Calculations with PET-MAD-S 1.6 in UPET 0.3.1 give the transverse speed of sound, elastic constant C11 and elastic constant C33 of 8 crystals of space group P-4m2 that contain carbon, collected in the table below.

```
crystal      transverse speed of sound (km/s)  C11 (GPa)  C33 (GPa)
GeSn2C                                   2.45        127        123
HfSnC2                                   2.56        256        186
HfSiC2                                   2.88        307        200
MoSiC2                                   3.26        273        260
Ca3Hf3Si2C2                              3.28        206        212
ZrSiC2                                   3.62        297        251
TiSiC2                                   4.80        359        276
Si3C                                     5.33        184        273
```

Si3C tops the list for transverse speed of sound with 5.33 km/s, while GeSn2C comes last with 2.45 km/s. Where the elastic constant C33 is higher, the transverse speed of sound is mostly higher too. Not every pair fits. With an elastic constant C33 of 260 GPa, MoSiC2 is ahead of Ca3Hf3Si2C2 at 212 GPa, but its transverse speed of sound of 3.26 km/s is lower than the 3.28 km/s of Ca3Hf3Si2C2. On average, the transverse speed of sound comes to 2.91 km/s for the 3 crystals that contain hafnium, and to 3.89 km/s for the rest.